We calculated the density, elastic constant C33 and Young's modulus of 14 crystals that contain germanium with PBEsol as implemented in VASP, and the table that follows reports the values obtained.

```json
[
  {"crystal": "HfTaGe2 (P4/mmm)", "density (g/cm³)": 11.424, "C33 (GPa)": 362, "Young's modulus (GPa)": 164.33},
  {"crystal": "Hf3Ge3N8 (R-3m)", "density (g/cm³)": 8.847, "C33 (GPa)": 418, "Young's modulus (GPa)": 298.51},
  {"crystal": "ZrHfGe2 (P4/mmm)", "density (g/cm³)": 8.805, "C33 (GPa)": 297, "Young's modulus (GPa)": 134.38},
  {"crystal": "ZrCoGe2 (P4/nmm)", "density (g/cm³)": 7.846, "C33 (GPa)": 188, "Young's modulus (GPa)": 213.33},
  {"crystal": "GeSn2Pb (P-4m2)", "density (g/cm³)": 6.488, "C33 (GPa)": 60, "Young's modulus (GPa)": 49.85},
  {"crystal": "GeSn3Se4 (R3m)", "density (g/cm³)": 6.048, "C33 (GPa)": 59, "Young's modulus (GPa)": 62.90},
  {"crystal": "Ge4TeSe2S (P4/mmm)", "density (g/cm³)": 5.719, "C33 (GPa)": 184, "Young's modulus (GPa)": 86.89},
  {"crystal": "GeC3 (P-4m2)", "density (g/cm³)": 5.299, "C33 (GPa)": 626, "Young's modulus (GPa)": 544.98},
  {"crystal": "GeSn3S4 (R3m)", "density (g/cm³)": 4.970, "C33 (GPa)": 53, "Young's modulus (GPa)": 48.98},
  {"crystal": "GeSnS2 (P4/mmm)", "density (g/cm³)": 4.940, "C33 (GPa)": 171, "Young's modulus (GPa)": 97.13},
  {"crystal": "NaLiGeTeO6 (R3)", "density (g/cm³)": 4.576, "C33 (GPa)": 26, "Young's modulus (GPa)": 84.20},
  {"crystal": "Si2GeC3 (I-4m2)", "density (g/cm³)": 4.207, "C33 (GPa)": 361, "Young's modulus (GPa)": 407.81},
  {"crystal": "GeS2 (I-42d)", "density (g/cm³)": 3.242, "C33 (GPa)": 41, "Young's modulus (GPa)": 34.96},
  {"crystal": "Si5Ge (P3m1)", "density (g/cm³)": 2.883, "C33 (GPa)": 187, "Young's modulus (GPa)": 148.02}
]
```

A general tendency emerges from the data, in that a higher Young's modulus is usually found in crystals with a higher elastic constant C33. An exception to the trend appears when GeSn2Pb is compared with NaLiGeTeO6. The elastic constant C33 of GeSn2Pb, 60 GPa, is higher than that of NaLiGeTeO6, 26 GPa, and still its Young's modulus is lower, 49.85 GPa against 84.20 GPa.